## Computed maximum shift of a host atom, outward shift of the neighbours and gap between filled and empty levels across point defects in crystals that contain tin

The table lists maximum shift of a host atom, outward shift of the neighbours and gap between filled and empty levels for 11 point defects in crystals that contain tin. All values were obtained from r2SCAN calculations in VASP 6.6.1.

| crystal | crystal structure | defect | max. shift of a host atom (Å) | mean outward shift of neighbours (Å) | gap between filled and empty levels (eV) |
|---|---|---|---|---|---|
| Si2Ge3SnN8 | Imm2 | Sn-on-Si antisite, cell of 28 atoms | 0.216 | 0.171 | 2.47 |
| YAuSn | half-Heusler | Sn-on-Au antisite, cell of 24 atoms | 0.133 | 0.116 | 0.00 |
| GeSnTeSe | R3m | Ge vacancy, cell of 27 atoms | 0.126 | 0.059 | 0.00 |
| ZrSi3GeSnN8 | R3m | N vacancy (next to 1 Ge, 2 Si and 1 Zr), cell of 27 atoms | 0.378 | 0.002 | 0.54 |
| Sn4Se5S3 | Cm | S-on-Sn antisite (next to 1 S and 5 Se), cell of 24 atoms | 0.164 | -0.051 | 0.78 |
| GeSnO4 | Cmmm | Ge-on-Sn antisite, cell of 24 atoms | 0.133 | -0.103 | 1.46 |
| Si5Sn3 | Pmm2 | Si-on-Sn antisite (site 1 of 3), cell of 32 atoms | 0.170 | -0.167 | 0.07 |
| ZrTiSn2S8 | C2/m | Sn vacancy, cell of 23 atoms | 0.849 | -0.183 | 0.69 |
| HfSn3S8 | R-3m | Sn vacancy, cell of 23 atoms | 0.822 | -0.186 | 1.22 |
| Si13Sn | R3 | Si vacancy (site 1 of 5), cell of 41 atoms | 0.913 | -0.310 | 0.00 |
| CdSnAs2 | P-4m2 | Sn vacancy, cell of 31 atoms | 0.418 | -0.404 | 0.00 |

In general, maximum shift of a host atom falls as outward shift of the neighbours rises in this set. This does not hold for the Sn-on-Si antisite in Si2Ge3SnN8 and the Ge-on-Sn antisite in GeSnO4: the Sn-on-Si antisite in Si2Ge3SnN8 has the larger outward shift of the neighbours (0.171 Å against -0.103 Å), but its maximum shift of a host atom is larger (0.216 Å against 0.133 Å). Among the 3 crystals that contain sulfur, the mean maximum shift of a host atom is 0.612 Å. For all others it is 0.311 Å.